Calculations with PBE+D3(BJ), carried out in VASP, yielded the maximum atomic spin moment and mean nearest-neighbour distance of the 8 crystals of three elements shown in the table. The column of mean atomic mass is taken from the formulae and does not depend on the calculations.

| crystal | max. spin moment of an atom (μB) | mean atomic mass (u) | mean nearest-neighbour distance (Å) |
|---|---|---|---|
| ReSeS (Imm2) | 0.47 | 99.1 | 2.4267 |
| NiIBr (R3m) | 1.26 | 88.5 | 2.6098 |
| CrCo3O8 (R-3m) | 1.39 | 29.7 | 1.8765 |
| VPtSe4 (P-3m1) | 1.40 | 93.7 | 2.5129 |
| V2Se2S (P-3m1) | 1.90 | 58.4 | 2.2706 |
| Fe4Te3S (Amm2) | 1.92 | 79.8 | 2.3940 |
| TiVI6 (P-31m) | 2.13 | 107.5 | 2.7546 |
| Fe3Se2S (P3m1) | 2.38 | 59.6 | 2.2393 |

A general tendency is observed for the mean atomic mass and the mean nearest-neighbour distance to rise together. An exception is formed by ReSeS and NiIBr: ReSeS has the higher mean atomic mass (99.1 u against 88.5 u), yet its mean nearest-neighbour distance is smaller (2.4267 Å against 2.6098 Å).